## Calculated minimum direct gap and ionisation energy for sheets that contain tellurium

The table below lists the minimum direct gap and ionisation energy of 8 sheets that contain tellurium, calculated with LDA in GPAW with local orbitals. The geometries are taken from an earlier relaxation carried out with PBE+D3(BJ).

```
crystal                              form  minimum direct gap (eV)  ionisation energy (eV)
Sb2TeSe2                         2 layers                    0.431                   5.153
MoTeSe                           2 layers                    1.275                   5.671
MoTeS                            2 layers                    1.088                   5.168
GaTe        turned 180°, Te over a hollow                    1.084                   4.761
BiSb3Te5Se                       2 layers                    0.422                   4.853
BiSbTe3              parallel, Te over Te                    0.788                   4.954
BiSbTeSe2                    single layer                    1.181                   5.615
Bi2Te3                           3 layers                    0.457                   4.963
```

The highest ionisation energy in the set belongs to MoTeSe (5.671 eV), and the lowest belongs to GaTe (4.761 eV). There is a broad tendency for the minimum direct gap to follow the ionisation energy, so that a higher ionisation energy mostly comes with a larger minimum direct gap. Compare Sb2TeSe2 with GaTe. The former has the higher ionisation energy, 5.153 eV against 4.761 eV, but its minimum direct gap is smaller, 0.431 eV against 1.084 eV.